A comparison of band gap and effective hole mass across crystals of four elements

For this report I calculated the band gap and effective hole mass of 18 crystals of four elements, using rSCAN in VASP, and the results are gathered in the table below. The geometries come from an earlier relaxation with PBE. The mean atomic mass is fixed by the formula, so it is not one of the calculated results.

| crystal | structure | band gap (eV) | hole mass (mₑ) | mean atomic mass (u) |
|---|---|---|---|---|
| BaPbSeS | R3m | 2.0 | 0.43 | 114 |
| Cd4HgTe3S2 | Cm | 0.5 | 0.16 | 110 |
| Hf2Pt2SeS7 | Cm | 0.8 | 1.09 | 88 |
| MgPbSeS | R3m | 1.1 | 0.32 | 86 |
| ZnCdSeS | Cm | 1.5 | 0.37 | 72 |
| ZrTiPb2O6 | P4/mmm | 2.7 | 0.49 | 65 |
| MgCdSeS | P3m1 | 1.8 | 0.48 | 62 |
| Al6Sb3AsP2 | Cm | 0.7 | 0.23 | 55 |
| SrTi2PbO6 | I4mm | 2.4 | 0.93 | 49 |
| LaLuAl2O6 | P4/mmm | 3.7 | 1.40 | 46 |
| La2CrAlO6 | R-3 | 2.7 | 2.78 | 45 |
| Al2Ga6P7N | Pm | 1.0 | 0.26 | 44 |
| Mg2Zn3CdO6 | P3m1 | 1.7 | 1.21 | 38 |
| Sc2GaInO6 | P-6m2 | 2.7 | 1.29 | 37 |
| Si4GePbN8 | R3m | 1.3 | 0.98 | 36 |
| KSrVO4 | Pnma | 4.1 | 2.30 | 35 |
| Li4GeS3O | Cmc2_1 | 2.2 | 0.86 | 24 |
| NaMgVO4 | Cmcm | 3.8 | 2.57 | 23 |

La2CrAlO6 comes out with the largest effective hole mass in the table, 2.78 mₑ, whilst Cd4HgTe3S2 has the smallest effective hole mass, 0.16 mₑ. In most cases a larger effective hole mass goes with a larger band gap. Hf2Pt2SeS7 and BaPbSeS are a case where the tendency fails, since Hf2Pt2SeS7 has the larger effective hole mass (1.09 mₑ compared with 0.43 mₑ) but a band gap that is smaller (0.8 eV compared with 2.0 eV). The mean effective hole mass is 1.54 mₑ for the 9 crystals that contain oxygen and 0.48 mₑ for all the others.